**Lattice parameter a, Young's modulus and Poisson's ratio of crystals of space group Pm-3m that contain nitrogen**

Here are 10 crystals of space group Pm-3m that contain nitrogen. The columns show lattice parameter a, Young's modulus and Poisson's ratio. These are calculated values. The method is PET-OMAD-S, and the program is UPET. The atomic mass column needs no calculation. The formula fixes it.

```
crystal  a (Å)  mean atomic mass (u)  Young's modulus (GPa)  Poisson's ratio
InNi3N   3.820                  61.0                 184.32            0.342
Al4PN3   4.372                  22.6                 331.35            0.204
Sc3AlN4  4.387                  27.2                 398.16            0.190
Sc3GaN4  4.420                  32.6                 362.10            0.190
Sc3InN4  4.518                  38.2                 333.65            0.219
Sc4SeN3  4.746                  37.6                 285.49            0.212
Ca3GeN   4.753                  41.4                 102.95            0.206
Zr4AsN3  4.825                  60.2                 261.58            0.270
Zr4As3N  5.239                  75.5                 160.41            0.307
La4P3N   5.851                  82.8                  78.54            0.348
```

A similar mean atomic mass does not mean a similar Poisson's ratio. InNi3N has 61.0 u and Zr4AsN3 has 60.2 u. Yet their Poisson's ratio values are 0.342 and 0.270. The Poisson's ratio tends to follow the mean atomic mass. Crystals whose mean atomic mass is higher mostly have a Poisson's ratio that is higher. Not every pair fits. Sc3GaN4 has the higher mean atomic mass, 32.6 u compared with 22.6 u for Al4PN3. Its Poisson's ratio, 0.190, is lower than the 0.204 of Al4PN3. Consider the crystals that contain scandium. There are 4 of them. On average their Poisson's ratio is 0.203, against 0.279 for the others.